### Numerical results for crystals of space group Cmmm: formation energy and volume per atom

Calculations with PBEsol in the unnamed code gave the formation energy and volume per atom of 18 crystals of space group Cmmm, which the table reports.

```
crystal      formation energy (eV/atom)  volume per atom (Å³)
La3Sn7                            −0.71                  27.4
Li7Sn2                            −0.40                  17.2
Ta2SiGe                           −0.22                  15.9
SrZn4Cu                           −0.19                  17.3
Fe6Ni3Ir2Ru                        0.11                  11.7
VPF                               −1.17                  14.1
La3Ge7                            −0.59                  22.6
VBiSe4                            −0.21                  25.8
La3Si7                            −0.38                  21.1
TaNb3Ru4                          −0.27                  15.5
TaMoO4                            −2.28                  11.3
NbPO4                             −2.11                   9.4
LaPdPt4                           −0.69                  18.2
Al14NiPt                          −0.19                  15.2
TaNb                               0.00                  17.6
La3Pb7                            −0.54                  29.5
ThWB4                             −0.59                  11.1
Hg2SnPb                            0.00                  26.0
```

The table shows no clear relation between the volume per atom and the formation energy. The series La3Si7 −0.38 eV/atom, La3Ge7 −0.59 eV/atom, La3Sn7 −0.71 eV/atom, La3Pb7 −0.54 eV/atom varies a single element down its group. The formation energy rises at some steps and falls at others.